Table of densities of states near the Fermi level for crystals that contain tellurium

Using SIESTA at the vdW-DF-cx level, the densities of states near the Fermi level were obtained for 9 crystals that contain tellurium. They are listed below. The geometries used here come from relaxations with PBE+D3(BJ). The mean atomic mass needs no calculation beyond the formula itself.

```
crystal             mean atomic mass (u)  DOS within 0.2 eV of the Fermi level (states/eV per atom)
VPt2Te2Se4 (P-3m1)                112.47                                                      0.506
HfPd2Te4Se2 (P3m1)                117.74                                                      0.490
ReMoTe2S2 (Cm)                    100.25                                                      0.409
NbReTeS3 (P3m1)                    83.82                                                      0.612
AlInTe3 (Cm)                      104.92                                                      0.272
Sn2TeSeS2 (P3m1)                   84.69                                                      0.236
TaSnTe4 (P2/m)                    135.01                                                      0.428
NbTe2 (CdI2 type)                 116.04                                                      0.659
YTe3 (Cmcm)                       117.93                                                      0.239
```

Across this table, the mean atomic mass gives no clear guide to the density of states near the Fermi level. Of all the entries, NbTe2 has the highest density of states near the Fermi level, at 0.659 states/eV per atom. The lowest is that of Sn2TeSeS2, at 0.236 states/eV per atom.